The table lists 9 crystals of space group P-3m1 together with their extinction coefficient at 193 nm and onset of strong absorption, as calculated with r2SCAN (shifted to the HSE06 gap) in VASP 6.6.1.

<table>
<tr><th>crystal</th><th>extinction coefficient at 193 nm</th><th>onset of absorption above 10 per μm (eV)</th></tr>
<tr><td>BaHfAs2O8</td><td>0.0</td><td>6.944</td></tr>
<tr><td>BaHfP2O8</td><td>0.0</td><td>7.067</td></tr>
<tr><td>Al7InN8</td><td>0.2</td><td>6.385</td></tr>
<tr><td>BaHfN2O8</td><td>0.2</td><td>6.320</td></tr>
<tr><td>BaHfSb2O8</td><td>0.7</td><td>5.244</td></tr>
<tr><td>LuYN2</td><td>0.9</td><td>1.794</td></tr>
<tr><td>Ba3P2S8</td><td>1.1</td><td>4.429</td></tr>
<tr><td>Ba3As2S8</td><td>1.3</td><td>3.973</td></tr>
<tr><td>ZnCdC2N4</td><td>1.4</td><td>5.205</td></tr>
</table>

On the whole, the onset of strong absorption goes down as the extinction coefficient at 193 nm goes up, although some crystals may not fit the trend. ZnCdC2N4 and LuYN2 go against this. The extinction coefficient at 193 nm of ZnCdC2N4 is higher (1.4 versus 0.9), but its onset of strong absorption, 5.205 eV, is higher than the 1.794 eV of LuYN2. The mean extinction coefficient at 193 nm is 0.2 among the 4 crystals that contain oxygen and 1.0 among those that don't.